### Volume per atom, formation energy and net spin moment per atom across crystals of space group Cmmm, calculated values

Below are the volume per atom, formation energy and net spin moment per atom for 11 crystals of space group Cmmm. All values come from PBE+U calculations that I ran in VASP 6.6.1.

```
crystal       volume per atom (Å³)  formation energy (eV/atom)  net moment per atom (μB)
Ca2Mn3O5                     13.55                       −2.27                       1.4
Ba2La2Mn4O11                 13.35                       −2.81                       0.8
Rb2CdCoF6                    16.54                       −2.67                       0.3
Ba5V4MoO15                   13.14                       −2.81                       0.2
La4TlCoO8                    15.85                       −2.75                       0.2
Sr3Ti2CrO9                   12.10                       −3.23                       0.1
SrLiV2O6                     11.12                       −2.56                       0.1
Sr4MnOsO8                    14.31                       −2.63                       0.1
Ca2Ni2CuO5                   12.32                       −1.85                       0.0
LiLa4MnO8                    13.49                       −3.36                       0.0
Ba4NbCoO8                    16.18                       −2.87                       0.0
```

The formation energy ranges from −3.36 eV/atom for LiLa4MnO8 to −1.85 eV/atom for Ca2Ni2CuO5. Knowing the formation energy of a crystal in this set tells me little about its net spin moment per atom. Taking only the 3 crystals that contain lanthanum, I get a mean formation energy of −2.97 eV/atom, compared with −2.61 eV/atom for all other entries.